## Calculated electron affinity, ionisation energy and mean nearest-neighbour distance of single layers

The table below lists the electron affinity, ionisation energy and mean nearest-neighbour distance of 8 single layers, calculated at the optB88-vdW level with CP2K.

```
crystal,electron affinity (eV),ionisation energy (eV),mean nearest-neighbour distance (Å)
Pb2SeS,3.1,4.6,2.770
PdTe2,4.1,5.3,2.667
ZrSeS,5.4,6.1,2.622
CdSnSb2S6,5.2,6.1,2.489
CdSnAs2S6,5.0,6.2,2.333
CdI2,3.9,6.5,3.050
BiSbBr6,4.7,7.3,2.883
HfO2,3.2,8.3,2.092
```

No systematic connection between the mean nearest-neighbour distance and the electron affinity is apparent in these data. The largest mean nearest-neighbour distance in the table is found for CdI2, at 3.050 Å, and the smallest for HfO2, at 2.092 Å.